A look at crystals of space group Pmmm that contain molybdenum through their Poisson's ratio, transverse speed of sound and formation energy

Using MACE and the MACE-MPA-0 method, we computed the Poisson's ratio, transverse speed of sound and formation energy for 11 crystals of space group Pmmm that contain molybdenum, and the table gathers them in one place.

| crystal | Poisson's ratio | transverse speed of sound (km/s) | formation energy (eV/atom) |
|---|---|---|---|
| FeCu2Mo | 0.40 | 2.120 | 0.2564 |
| NbCoRuMo | 0.37 | 2.518 | −0.0095 |
| TiAl2Mo | 0.37 | 3.100 | −0.3215 |
| ReW6Mo | 0.37 | 2.251 | 0.1368 |
| Ni2RuMo | 0.33 | 3.135 | 0.0563 |
| Ti3MoN4 | 0.31 | 4.381 | −1.4111 |
| FeNi2Mo | 0.31 | 3.076 | 0.0253 |
| FePt2Mo | 0.30 | 2.801 | −0.2396 |
| MnNi2Mo | 0.28 | 3.125 | −0.0124 |
| Zr2Al12WMo | 0.24 | 4.081 | −0.3494 |
| TaNbAl12Mo2 | 0.24 | 4.289 | −0.3614 |

No crystal here exceeds FeCu2Mo in formation energy, which reaches 0.2564 eV/atom, and none falls below Ti3MoN4, at −1.4111 eV/atom. On the whole, the transverse speed of sound and the formation energy move in opposite directions: where the transverse speed of sound is higher, the formation energy is usually lower. The tendency does not hold everywhere. Compared with FePt2Mo, Ni2RuMo has a higher transverse speed of sound (3.135 km/s against 2.801 km/s) but a higher formation energy (0.0563 eV/atom against −0.2396 eV/atom).